Calculated lattice parameter a and density of crystals of space group P31m that contain sulfur

Here we look at 19 crystals of space group P31m that contain sulfur. Their lattice parameter a and density were calculated in UPET 0.3.1 with PET-OMat-S, and the table below shows the results. Only the mean atomic mass stands apart here, as it is obtained from the formula and not from the calculations.

| crystal | a (Å) | density (g/cm³) | mean atomic mass (u) |
|---|---|---|---|
| Mg5ZnS6 | 6.97 | 2.3 | 32 |
| Mg3SeS2 | 7.14 | 2.5 | 36 |
| MgZn5S6 | 6.72 | 3.6 | 45 |
| Zn3SeS2 | 6.78 | 4.4 | 57 |
| Mg3Zn3TeSe3S2 | 7.16 | 3.9 | 58 |
| MgCd5S6 | 7.23 | 4.2 | 65 |
| MgZn3Sn2Se3S3 | 6.87 | 4.2 | 66 |
| Zn6Se5S | 6.96 | 4.9 | 68 |
| Cd3SeS2 | 7.39 | 4.9 | 80 |
| Zn3Cd3TeSe3S2 | 7.27 | 5.0 | 80 |
| Cd12Te2SeS9 | 7.44 | 4.9 | 82 |
| Cd6TeSe2S3 | 7.52 | 5.0 | 88 |
| Cd6Te2SeS3 | 7.60 | 5.1 | 92 |
| Cd6Te3SeS2 | 7.74 | 5.2 | 100 |
| Zn3Pb3TeSe3S2 | 7.16 | 5.7 | 104 |
| Cd6Te3Se2S | 7.80 | 5.3 | 104 |
| CdHg5S6 | 7.34 | 6.7 | 109 |
| Pb3SeS2 | 8.81 | 6.1 | 127 |
| ZnHg8Te6S3 | 7.83 | 7.1 | 141 |

On the whole, the lattice parameter a rises along with the mean atomic mass: where the mean atomic mass is higher, the lattice parameter a is usually larger too. You can see an exception in Zn3Pb3TeSe3S2 and Cd3SeS2: Zn3Pb3TeSe3S2 has the higher mean atomic mass of the two, 104 u compared with 80 u, and still its lattice parameter a (7.16 Å) is smaller than that of Cd3SeS2 (7.39 Å).

Whether all of these crystals can be made is not something these calculations reveal, and some exist only on paper.